Here we turn to 16 point defects in crystals that contain sulfur, whose maximum shift of a host atom and defect formation energy were calculated with SevenNet-l3i5+D3(BJ). All calculations were made in SevenNet, and the table below sets out the results.

\begin{tabular}{lrrrr}
\hline
crystal & crystal structure & defect & max. shift of a host atom (Å) & defect formation energy (eV) \\
\hline
Sr2SnS4 & Ama2 & S vacancy (3-fold site), cell of 27 atoms & 0.38 & 1.7 \\
Cd4Hg2Se3S3 & P3m1 & Se-on-S antisite (next to 1 Cd and 3 Hg), cell of 36 atoms & 0.12 & 0.1 \\
Ga2In2Se3S & P3m1 & Ga vacancy (next to 1 Ga and 3 Se), cell of 31 atoms & 1.16 & 2.5 \\
Mo2TeSeS2 & P3m1 & Te vacancy, cell of 23 atoms & 0.04 & 1.2 \\
W2Mo2Se5S3 & P3m1 & Se-on-W antisite (next to 3 S and 3 Se), cell of 36 atoms & 0.29 & 4.3 \\
TiSnS4 & P-3m1 & H interstitial, −1.2\% biaxial strain in the (0001) plane, cell of 25 atoms & 0.12 & 0.2 \\
WMoSe3S & P3m1 & W vacancy, cell of 23 atoms & 0.08 & 3.0 \\
ZrHfSe3S & P3m1 & Zr vacancy, cell of 23 atoms & 1.19 & 6.5 \\
Mg3HgSe2S2 & Pmm2 & Se-on-Hg antisite, cell of 32 atoms & 0.40 & 1.4 \\
ZrSnS4 & P-3m1 & S vacancy (next to 3 Zr), cell of 23 atoms & 0.15 & 3.3 \\
WS2 & P6\_3/mmc & H interstitial, cell of 25 atoms & 0.21 & 2.7 \\
Zn2CdS3 & R3 & Zn vacancy (site 2 of 2), cell of 23 atoms & 0.22 & 3.7 \\
BiSbS3 & C2 & Sb-on-Bi antisite, cell of 30 atoms & 0.15 & 0.2 \\
Sn4SeS7 & Cm & Se-on-Sn antisite (site 3 of 4), cell of 24 atoms & 0.20 & 2.5 \\
WMoTeS3 & P3m1 & Mo vacancy, cell of 23 atoms & 0.06 & 4.9 \\
HfSnS4 & P-3m1 & Sn-on-Hf antisite, cell of 24 atoms & 0.05 & 3.7 \\
\hline
\end{tabular}

The largest maximum shift of a host atom in the table belongs to the Zr vacancy in ZrHfSe3S (1.19 Å), the smallest to the Te vacancy in Mo2TeSeS2 (0.04 Å). The maximum shift of a host atom and the defect formation energy do not appear to be related in any clear way for these crystals.

The defect energies assume neutral defects, with atoms exchanged with the pure elements.